Calculation setup: r2SCAN, code unnamed. The table gives shear modulus and density for 15 crystals that contain sulfur.

| crystal | shear modulus (GPa) | density (g/cm³) |
|---|---|---|
| Na2HgSI (P4/mmm) | 9.43 | 4.4 |
| Ta2SeSN2 (P4mm) | 64.80 | 10.4 |
| Al2NiS4 (C2/m) | 42.93 | 3.4 |
| CdHg4S5 (I-4m2) | 15.02 | 6.9 |
| In4Cu4TeSe3S4 (P1) | 23.58 | 5.3 |
| Zr3TeS2 (R32) | 71.11 | 6.4 |
| SrMnSO6 (P312) | 65.63 | 4.3 |
| ZrSO (P2_13) | 58.45 | 4.9 |
| HfSiS (P4/nmm) | 98.36 | 7.9 |
| Sn3PbSe2S2 (P4/mmm) | 30.98 | 6.2 |
| Hg3PbS4 (P-43m) | 4.58 | 6.9 |
| Ba2Hf2S3O3 (Fmmm) | 70.18 | 6.6 |
| Cd3TeSeS (P3m1) | 15.16 | 5.4 |
| FeCu3Se2S2 (P-42m) | 20.17 | 4.9 |
| Li2Ag2SO (Immm) | 8.38 | 4.5 |

Shear modulus ranges from 4.58 GPa for Hg3PbS4 to 98.36 GPa for HfSiS. Knowing the density of a crystal here tells you little about its shear modulus. Splitting the table, the 3 crystals that contain mercury average 9.68 GPa in shear modulus, against 47.48 GPa for all others.